For 14 crystals of space group P3m1 that contain sulfur, the table reports the lattice parameter a and density. These are calculated values: UPET was used with PET-OMAD-S+D3(BJ) throughout. The mean atomic mass in the table is not a result of the calculations. It follows directly from the chemical formula.

<table>
<tr><th>crystal</th><th>a (Å)</th><th>density (g/cm³)</th><th>mean atomic mass (u)</th></tr>
<tr><td>W4Se5S3</td><td>3.191</td><td>9.5</td><td>102</td></tr>
<tr><td>W4Se3S5</td><td>3.162</td><td>9.0</td><td>94</td></tr>
<tr><td>W2SeS3</td><td>3.147</td><td>8.8</td><td>90</td></tr>
<tr><td>W2Mo2Se5S3</td><td>3.188</td><td>8.2</td><td>88</td></tr>
<tr><td>WMoTeS3</td><td>3.189</td><td>7.8</td><td>84</td></tr>
<tr><td>WMoSeS3</td><td>3.142</td><td>7.4</td><td>76</td></tr>
<tr><td>WMo3Se2S6</td><td>3.142</td><td>6.7</td><td>68</td></tr>
<tr><td>ZnHgS2</td><td>3.895</td><td>6.4</td><td>83</td></tr>
<tr><td>ZnBeHgS3</td><td>3.700</td><td>5.5</td><td>62</td></tr>
<tr><td>MgCd5S6</td><td>4.068</td><td>4.6</td><td>65</td></tr>
<tr><td>MgZn2S3</td><td>3.812</td><td>3.5</td><td>42</td></tr>
<tr><td>Mg3Te2S</td><td>4.296</td><td>3.5</td><td>60</td></tr>
<tr><td>Mg2ZnCdS4</td><td>3.932</td><td>3.4</td><td>44</td></tr>
<tr><td>K2Al2Se3S</td><td>3.934</td><td>3.2</td><td>50</td></tr>
</table>

There is a tendency, with some exceptions, for the lattice parameter a to be smaller in crystals where the density is higher. Compare W4Se5S3 with WMo3Se2S6. Although W4Se5S3 has the higher density (9.5 g/cm³, against 6.7 g/cm³ for WMo3Se2S6), its lattice parameter a of 3.191 Å is larger than the 3.142 Å of WMo3Se2S6. The 7 crystals that contain tungsten have a mean lattice parameter a of 3.166 Å, and the others one of 3.948 Å.